Here we list 8 crystals of space group Fm-3m that contain selenium together with their lattice parameter a and degree of spin polarisation near the Fermi level. The values are results of PBEsol calculations that we run in VASP 6.6.1.

| crystal | a (Å) | degree of spin polarisation (%) |
|---|---|---|
| La2TiFeSe6 | 9.63 | 36.04 |
| Sr2CrFeSe6 | 9.71 | 15.28 |
| Sr2FeWSe6 | 9.86 | 12.01 |
| Sr2NiMoSe6 | 9.76 | 18.50 |
| La2ScFeSe6 | 9.70 | 83.36 |
| La2AlFeSe6 | 9.62 | 67.86 |
| Sr2FeSeO6 | 7.79 | 34.23 |
| Sr2FeMoSe6 | 9.83 | 3.57 |

- The table shows a tendency for degree of spin polarisation near the Fermi level to fall where lattice parameter a rises.
- The tendency does not hold for La2ScFeSe6 and Sr2FeSeO6. With 9.70 Å against 7.79 Å, La2ScFeSe6 has the larger lattice parameter a, yet its degree of spin polarisation near the Fermi level (83.36 %) is higher than that of Sr2FeSeO6 (34.23 %).
- Sr2CrFeSe6 and La2ScFeSe6 show that a similar lattice parameter a (9.71 Å and 9.70 Å) can go with clearly different degrees of spin polarisation near the Fermi level (15.28 % and 83.36 %).

Whether all of these crystals can be made remains open, since calculations of this kind do not show it. Some exist only on paper.